Calculated band gap and effective electron mass of crystals that contain tungsten

The following data cover 8 crystals that contain tungsten. Their band gap and effective electron mass were calculated with LDA, using GPAW 26.7.0. The geometries were taken from an earlier relaxation with PBE. Unlike the other values, the mean atomic mass is fixed by the formula and was not calculated.

```
crystal    structure  band gap (eV)  mean atomic mass (u)  electron mass (mₑ)
WSiGeS6           P2          0.302                    53                 0.6
InAgW2O8         I-4          0.726                    60                 0.7
WSBr           F-43m          0.788                    99                 0.7
WGeO5           I4mm          1.556                    48                 1.0
KLaMgWO6       F-43m          2.480                    48                 1.1
Li2WGeO6         R-3          2.549                    37                 0.8
Sr2MgWO6        I4/m          2.872                    48                 1.2
CsScWMoO8       P3m1          3.690                    49                 1.2
```

There is a general tendency for a larger band gap to be accompanied by a larger effective electron mass. One departure from the tendency involves Li2WGeO6 and WGeO5. Although Li2WGeO6 has the larger band gap of the two, at 2.549 eV against 1.556 eV, its effective electron mass of 0.8 mₑ is smaller than the 1.0 mₑ of WGeO5. As is usual for LDA, the band gaps given here are likely to be smaller than those measured.